This table collects calculated minimum direct gaps for 8 crystals that contain tantalum, obtained with LDA in SIESTA. The crystal structures were relaxed beforehand with a different method, PBE. Mean atomic masses are taken from the formulas, while all other values are calculated.

| crystal | structure | minimum direct gap (eV) | mean atomic mass (u) |
|---|---|---|---|
| TaNO | P2_1/c | 2.034 | 70.32 |
| TaNbO5 | Pm | 2.288 | 50.55 |
| Y2TaSbO8 | Cm | 3.349 | 50.71 |
| Y2TaPO8 | Cm | 3.120 | 43.14 |
| Ta2O5 | Cmmm | 2.591 | 63.13 |
| Ta3N5 | Cmcm | 1.319 | 76.61 |
| Li2TaNbO6 | Amm2 | 3.225 | 38.37 |
| LiTaO3 | R3c | 3.533 | 47.18 |

The minimum direct gap generally runs against the mean atomic mass: a higher mean atomic mass mostly comes with a smaller minimum direct gap. Y2TaSbO8 has a higher mean atomic mass than Y2TaPO8 (50.71 u against 43.14 u), yet its minimum direct gap is larger: 3.349 eV against 3.120 eV. The largest minimum direct gap in the table belongs to LiTaO3 (3.533 eV), the smallest to Ta3N5 (1.319 eV).